Below are density and mean nearest-neighbour distance of 11 crystals that contain potassium. They come from PET-MAD-S 1.6 calculations run in UPET 0.3.1. The mean atomic mass is not a result of the calculations. It follows from the formula.

| crystal | structure | density (g/cm³) | mean atomic mass (u) | mean nearest-neighbour distance (Å) |
|---|---|---|---|---|
| KMgH3 | cubic perovskite | 1.75 | 13.3 | 2.1558 |
| K3VO4 | I-42m | 2.40 | 29.0 | 2.0643 |
| K3As | Fm-3m | 2.44 | 48.1 | 3.4887 |
| K3NaF4 | Pm-3m | 2.55 | 27.0 | 2.6025 |
| KPtS6I | P312 | 3.64 | 61.5 | 2.4732 |
| KAlTe2 | I4/mcm | 4.11 | 80.3 | 2.8570 |
| K2Sn2Se5 | C2/c | 4.29 | 78.9 | 2.7222 |
| K2PtI6 | Fm-3m | 4.84 | 115.0 | 2.9766 |
| K2AuAs | Cmcm | 4.93 | 87.5 | 2.9422 |
| K2Ga3Cd3 | R3m | 5.22 | 78.1 | 2.9553 |
| KLaCd4 | F-43m | 6.54 | 104.6 | 3.2112 |

- The density ranges from 1.75 g/cm³ for KMgH3 to 6.54 g/cm³ for KLaCd4.
- On the whole, the mean atomic mass follows the density upward.
- One exception involves K2Ga3Cd3 and KAlTe2. Of the two, K2Ga3Cd3 has the higher density, 5.22 g/cm³ to 4.11 g/cm³. Its mean atomic mass, at 78.1 u, is lower than the 80.3 u of KAlTe2.
- The atoms of KAlTe2 are heavier on average than those of K2Ga3Cd3. Yet KAlTe2 is the less dense of the two. The reason is the volume per atom, 32.475 Å³ for KAlTe2 against 24.814 Å³ for K2Ga3Cd3.